# Crystals of space group P4/nmm: lattice parameter a and static permittivity

Below are the lattice parameter a and static permittivity of 8 crystals of space group P4/nmm. All values were calculated with PBEsol using the unnamed plane-wave code.

| crystal | a (Å) | static relative permittivity |
|---|---|---|
| PbBrF | 4.146 | 42.29 |
| PbClF | 4.068 | 38.88 |
| PbIF | 4.159 | 36.10 |
| YClO | 3.863 | 16.82 |
| LaClO | 4.072 | 15.56 |
| SrCuTeF | 4.198 | 13.61 |
| KMgP | 4.420 | 11.32 |
| KLiSe | 4.454 | 8.38 |

Where the static permittivity is higher, the lattice parameter a is usually smaller. PbBrF and YClO go against this. The static permittivity of PbBrF is higher (42.29 versus 16.82), but its lattice parameter a, 4.146 Å, is larger than the 3.863 Å of YClO. Here is the static permittivity along one group: PbClF 38.88, PbBrF 42.29, PbIF 36.10. It neither rises nor falls all the way.